# Calculated band gap, formation energy and mean nearest-neighbour distance of crystals that contain hydrogen

Listed below are the band gap, formation energy and mean nearest-neighbour distance of 10 crystals that contain hydrogen, each computed at the PBEsol level with GPAW.

```
crystal               band gap (eV)  formation energy (eV/atom)  mean nearest-neighbour distance (Å)
BaSr3HF7 (Amm2)                4.61                     -3.4847                               2.5087
BaPb3HF7 (Amm2)                3.36                     -2.3227                               2.4783
AlH2F (P4/mmm)                 1.86                     -1.1344                               1.7311
MgAgHBr2 (P2/m)                2.19                     -0.5992                               2.3846
Ca2ZnH6 (I4/mmm)               0.52                     -0.3920                               1.9645
NbH (I4/mmm)                   0.00                     -0.2266                               1.9612
TaVH (Cm)                      0.00                     -0.1721                               1.8285
Rb2K2AlGa3H16 (Fmmm)           0.34                     -0.0615                               1.9069
ZrCuH6 (R-3m)                  0.00                     -0.0503                               1.8519
PdSnH6 (R-3)                   0.00                      0.1537                               1.7062
```

In most cases, a higher formation energy was accompanied by a smaller band gap. The trend was broken by Rb2K2AlGa3H16 and NbH: although the formation energy was higher for Rb2K2AlGa3H16 (-0.0615 eV/atom) than for NbH (-0.2266 eV/atom), the band gap of Rb2K2AlGa3H16 was larger, at 0.34 eV against 0.00 eV. The mean band gap was 3.28 eV among the 3 crystals that contain fluorine and 0.44 eV among those that did not.